Maximum gap near the Fermi level, distance to the site's neighbours and change in volume per atom of point defects in crystals that contain silicon

What follows is a table of maximum gap near the Fermi level, distance to the site's neighbours and change in volume per atom for 17 point defects in crystals that contain silicon, computed with PBEsol in VASP.

```
crystal    crystal structure                      defect  max. gap near the Fermi level (eV)  mean distance to neighbours (Å)  change in volume (%)
Y2Si2O7                 C2/m                      25% Al                               4.710                            1.755                  2.28
SiO2                  rutile   N-doped, cell of 24 atoms                               4.349                            1.804                  0.86
Si5GeN8                   Pm  Al-doped, cell of 28 atoms                               3.800                            1.823                  1.65
Zn2SiSnO6             P2_1/c  Al-doped, cell of 40 atoms                               2.224                            1.898                  1.14
Zr3SiO8                 Cmmm  Bi-doped, cell of 24 atoms                               1.792                            2.227                  2.28
Si5SnC6                   Cm                     8.33% B                               1.557                            2.008                  1.54
In2Si2O7                C2/m                     14.3% N                               1.288                            1.677                  1.82
SiC                   P6_3mc                     4.17% N                               1.235                            1.915                 -0.47
SnSiO4                  Cmmm   F-doped, cell of 24 atoms                               1.196                            2.201                  6.23
BaSi2                   Pnma   P-doped, cell of 24 atoms                               0.636                            2.338                 -0.79
TiSiC2                  P3m1  Sc-doped, cell of 36 atoms                               0.503                            2.158                  1.09
Si                   diamond                     3.12% P                               0.449                            2.331                 -0.88
Si15Ge                  Amm2   B-doped, cell of 32 atoms                               0.385                            2.076                 -2.88
SiGe                   I-4m2   P-doped, cell of 30 atoms                               0.349                            2.376                 -0.53
Si4SnC5                 P3m1                       20% N                               0.292                            1.899                 -1.33
Si5GeSn2               P-42m  In-doped, cell of 32 atoms                               0.266                            2.571                  1.33
RuSi                   P2_13  Al-doped, cell of 32 atoms                               0.208                            2.708                  0.28
```

Crystals with a larger maximum gap near the Fermi level mostly have a smaller distance to the site's neighbours, though not in every case. Bi-doped Zr3SiO8 goes against this: its maximum gap near the Fermi level is larger than that of Si4SnC5 with 20% N (1.792 eV against 0.292 eV), yet its distance to the site's neighbours is larger, 2.227 Å against 1.899 Å. For the 6 entries that contain oxygen, the mean maximum gap near the Fermi level comes to 2.593 eV. The remaining crystals average 0.880 eV. Of all entries, Y2Si2O7 with 25% Al shows the largest maximum gap near the Fermi level, 4.710 eV, and Al-doped RuSi the smallest, 0.208 eV.